Crystals of space group Cmcm that contain indium: density and band gap

We calculate the density and band gap of 7 crystals of space group Cmcm that contain indium. We use PBEsol and run the calculations in Quantum ESPRESSO 7.5. The table below shows the results.

| crystal | density (g/cm³) | band gap (eV) |
|---|---|---|
| In | 7.4 | 0.00 |
| InSb | 7.3 | 0.00 |
| In2PbP2 | 6.8 | 0.00 |
| InI | 5.8 | 0.87 |
| Sc2InN3 | 5.0 | 1.30 |
| InPO4 | 4.8 | 2.57 |
| VInO4 | 4.7 | 3.12 |

As a rule, a larger band gap comes with a lower density. The rule is a tendency, not a law.